The table holds band gap and electron affinity for 10 films with (11-20) faces. The values come from optB86b-vdW calculations run in VASP. All calculations use structures relaxed earlier with PBE.

```
crystal,crystal structure,film,band gap (eV),electron affinity (eV)
Cd2SeS(11-20),R-3m,8.0 Å,0.2,5.15
ZnSiAsP(11-20),–,"8 Å, As at the surface",0.2,4.95
LiGaTe2(11-20),–,"11 Å, Te at the surface",0.6,4.70
Si2GeC(11-20),P3m1,3.5 Å,0.1,4.50
CdSnTe2(11-20),R-3m,8.9 Å,0.3,4.42
Ga5In10Sb4As11(11-20),–,"11 Å, Sb at the surface",0.5,4.29
Ge3Sn(11-20),R3m,"8.5 Å, H-capped",0.6,4.03
ZnBeO2(11-20),P3m1,8.9 Å,2.4,3.79
Pb5TeS4(11-20),R-3m,4.3 Å,1.6,3.37
La2SO2(11-20),P-3m1,6.1 Å,2.0,2.15
```

The largest band gap in the table belongs to ZnBeO2(11-20) (2.4 eV), the smallest to Si2GeC(11-20) (0.1 eV). Crystals with a larger band gap mostly have a smaller electron affinity. An exception: LiGaTe2(11-20), with band gap 0.6 eV, has an electron affinity of 4.70 eV, while CdSnTe2(11-20), with band gap 0.3 eV, has 4.42 eV. So LiGaTe2(11-20) has the larger band gap, but its electron affinity is larger.